The table below lists the maximum gap near the Fermi level and substitution energy of 14 cadmium-doped crystals, which I calculated with PBEsol in VASP 6.6.1.

```
crystal      crystal structure                             defect  max. gap near the Fermi level (eV)  substitution energy (eV)
ScInN2                  P4/mmm         Cd-doped, cell of 32 atoms                                0.30                      1.47
GaAlP2                     R3m         Cd-doped, cell of 28 atoms                                0.52                      1.41
Bi2Sb2Te5Se                  –  Cd-doped, sheet, cell of 20 atoms                                0.81                      0.30
Mg2VBr6                  P-31m         Cd-doped, cell of 27 atoms                                0.90                      2.00
Ba2In2O5                  Ima2         Cd-doped, cell of 36 atoms                                0.99                      2.53
YGa3N4                   P-43m         Cd-doped, cell of 32 atoms                                1.18                      4.69
ZnCu2SiS4               Pmn2_1         Cd-doped, cell of 32 atoms                                1.31                      0.42
MgZnO2                      Cm         Cd-doped, cell of 24 atoms                                1.36                      3.54
Ga4Se3S                      –  Cd-doped, sheet, cell of 32 atoms                                1.46                      1.36
Ga2TeS2                 I4_1md         Cd-doped, cell of 30 atoms                                1.87                      1.24
ZnS                        R3m         Cd-doped, cell of 30 atoms                                1.98                      0.52
ZnH4SeN2                  P2_1         Cd-doped, cell of 32 atoms                                2.22                      0.44
LiH2N                      I-4         Cd-doped, cell of 32 atoms                                2.45                      3.18
ZnSiO3                     R32         Cd-doped, cell of 40 atoms                                2.88                      1.59
```

Maximum gap near the Fermi level and substitution energy do not appear to be related in any obvious way here. Crystals that contain zinc (5 of them) average 1.95 eV in maximum gap near the Fermi level, while the remaining ones average 1.16 eV. I find the largest maximum gap near the Fermi level for Cd-doped ZnSiO3, 2.88 eV, and the smallest maximum gap near the Fermi level for Cd-doped ScInN2, 0.30 eV. For the defects, which are neutral, the energies assume exchange of atoms with the pure elements.